For 7 crystals of two elements, density of states at the Fermi level and volume per atom were computed at the PBE level with the unnamed plane-wave code, as listed below.

```
crystal  structure  DOS at the Fermi level (states/eV per atom)  volume per atom (Å³)
Fe5Pt         Cmmm                                          0.6                12.625
MgAg3     P6_3/mmc                                          0.2                17.997
Cd4Pd3        C2/m                                          0.4                21.123
FeO       P4_2/mmc                                          0.8                10.156
NdB6         Pm-3m                                          0.9                10.144
TaO2      I4_1/amd                                          0.2                12.018
ScP      rock salt                                          0.1                18.740
```

As a rule, the entries with larger volumes per atom show lower densities of states at the Fermi level. The trend breaks for Cd4Pd3 and MgAg3. Although the volume per atom of Cd4Pd3 is larger, at 21.123 Å³ against 17.997 Å³, its density of states at the Fermi level of 0.4 states/eV per atom is higher than the 0.2 states/eV per atom of MgAg3.